**Crystals that contain fluorine: minimum direct gaps**

Using PW91 in ABINIT, we obtained the minimum direct gaps of 8 crystals that contain fluorine. The table shows them. The crystal structures were relaxed with PBE beforehand. The mean atomic mass follows directly from the composition. It is not computed.

| crystal | structure | mean atomic mass (u) | minimum direct gap (eV) |
|---|---|---|---|
| Cs4HBr2F | Cmmm | 88.93 | 3.5 |
| Sr2NF | R-3m | 52.06 | 1.6 |
| Cs2NiF6 | Fm-3m | 48.72 | 1.7 |
| Rb2NiF6 | Fm-3m | 38.18 | 1.6 |
| K2NiF6 | Fm-3m | 27.88 | 1.6 |
| CaF2 | Pmc2_1 | 26.02 | 6.7 |
| Na2NiF6 | Fm-3m | 24.30 | 1.4 |
| KAlF4 | I-4m2 | 23.68 | 6.5 |

The mean atomic mass does not follow the minimum direct gap in any clear way here. For minimum direct gap, CaF2 stands at the top with 6.7 eV. Na2NiF6 stands at the bottom with 1.4 eV. On average, the minimum direct gap is 1.6 eV for the 4 crystals that contain nickel. For the rest, it is 4.6 eV.